Calculated lattice parameter a and band gap for crystals of space group Pca2_1

Listed below are 11 crystals of space group Pca2_1. Their lattice parameter a and band gap were calculated in GPAW with PBEsol.

| crystal | a (Å) | band gap (eV) |
|---|---|---|
| MnTeS | 5.878 | 0.00 |
| CdHgS2 | 7.180 | 0.30 |
| ZrSe2 | 6.665 | 0.47 |
| ZrS2 | 6.371 | 0.82 |
| CoAsS | 5.508 | 0.82 |
| HfS2 | 6.328 | 0.99 |
| LiGaS2 | 6.552 | 2.15 |
| NaGeNO | 5.616 | 2.98 |
| ZrO2 | 5.246 | 3.84 |
| HfO2 | 5.231 | 4.33 |
| BeSiN2 | 4.996 | 4.35 |

Lattice parameter a ranges from 4.996 Å for BeSiN2 to 7.180 Å for CdHgS2. Lattice parameter a tends to fall as band gap rises in this table. For LiGaS2 the band gap is larger than for MnTeS (2.15 eV, 0.00 eV), but the lattice parameter a is larger (6.552 Å, 5.878 Å).